Below are 13 films that contain silicon. Their work function and density of states near the Fermi level come from r2SCAN calculations carried out in VASP 6.6.1. The geometries come from an earlier relaxation with PBEsol.

```
crystal         crystal structure                    film  work function (eV)  DOS within 0.2 eV of the Fermi level (states/eV per atom)
ZrTiSi2(010)               Pmc2_1                  10.3 Å                 3.8                                                      0.648
LaRu2Si2(100)              I4/mmm                   6.3 Å                 4.1                                                      0.593
TiNbSi3Ge(100)                 C2                   8.4 Å                 4.3                                                      0.522
TaSiC2(11-20)                 R3m                   4.8 Å                 4.5                                                      0.245
NiSi2(110)               fluorite                   3.8 Å                 4.5                                                      0.291
Pd2SiGe(100)                 P2_1                   4.9 Å                 4.5                                                      0.239
LuOs2Si2(100)              I4/mmm                   4.1 Å                 4.7                                                      0.906
TiIrSi2(010)                    –  9 Å, Si at the surface                 4.8                                                      0.619
VW2Si6(001)                  Immm                   4.8 Å                 5.0                                                      0.849
MoSiGe(110)                  C2/m                   9.0 Å                 5.0                                                      0.486
CoNiSi2(010)               Pmn2_1                  15.5 Å                 5.0                                                      0.507
PtSi(100)                       –  8 Å, Si at the surface                 5.0                                                      0.329
PdPtSi(100)                 I-4m2                   4.0 Å                 5.2                                                      0.398
```

Of all entries, LuOs2Si2(100) has the highest density of states near the Fermi level (0.906 states/eV per atom) and Pd2SiGe(100) has the lowest (0.239 states/eV per atom). In this table, the density of states near the Fermi level and the work function show no clear relation.